## A comparison of band gap and effective electron mass across crystals of space group Fdd2

The following table lists 10 crystals of space group Fdd2 together with their band gap and effective electron mass, values that were obtained from PBEsol calculations carried out in Quantum ESPRESSO. The column of mean atomic masses stands apart from the rest, as these values follow from the formula rather than from the calculations.

| crystal | band gap (eV) | electron mass (mₑ) | mean atomic mass (u) |
|---|---|---|---|
| Ta2Te2Se9 | 0.35 | 0.75 | 102.1 |
| P2Se5 | 0.47 | 0.51 | 65.3 |
| Au2GeS3 | 0.57 | 0.36 | 93.8 |
| Mn3O4 | 0.69 | 1.51 | 32.7 |
| P2S5 | 1.43 | 0.63 | 31.7 |
| V2Te2O9 | 2.13 | 8.52 | 38.5 |
| NaLiH4N2 | 2.20 | 0.45 | 7.7 |
| Ta2Te2O9 | 2.76 | 0.91 | 58.5 |
| ZrSiN2F2 | 3.02 | 0.81 | 30.9 |
| P2O5 | 5.45 | 0.55 | 20.3 |

The largest band gap in the table is found for P2O5, namely 5.45 eV, and the smallest for Ta2Te2Se9, namely 0.35 eV. In most cases, a crystal whose band gap is larger than that of another has the lower mean atomic mass of the two, though some pairs depart from this pattern. An exception can be seen in Ta2Te2O9 compared with P2S5, since Ta2Te2O9 has a larger band gap (2.76 eV as opposed to 1.43 eV) but a higher mean atomic mass (58.5 u as opposed to 31.7 u).

As is usual for PBEsol, the calculated band gaps are likely to be somewhat smaller than measured values.